Below are 9 crystals of space group P6_3/mmc with their formation energy and mean nearest-neighbour distance. The values come from calculations with SevenNet-0, run in SevenNet.

| crystal | formation energy (eV/atom) | mean nearest-neighbour distance (Å) |
|---|---|---|
| MoSiN2 | -0.1363 | 2.03 |
| VHI | -0.0412 | 2.10 |
| InCuSe2 | -0.2566 | 2.40 |
| KLiSe2 | -0.8918 | 2.74 |
| In3Au | -0.0683 | 2.86 |
| In3Ag | 0.0291 | 2.89 |
| Ga3Ag | 0.0358 | 2.91 |
| BaTiTe3 | -1.1571 | 3.01 |
| ScCd3 | -0.2298 | 3.08 |

There is no clear link between the formation energy and the mean nearest-neighbour distance here.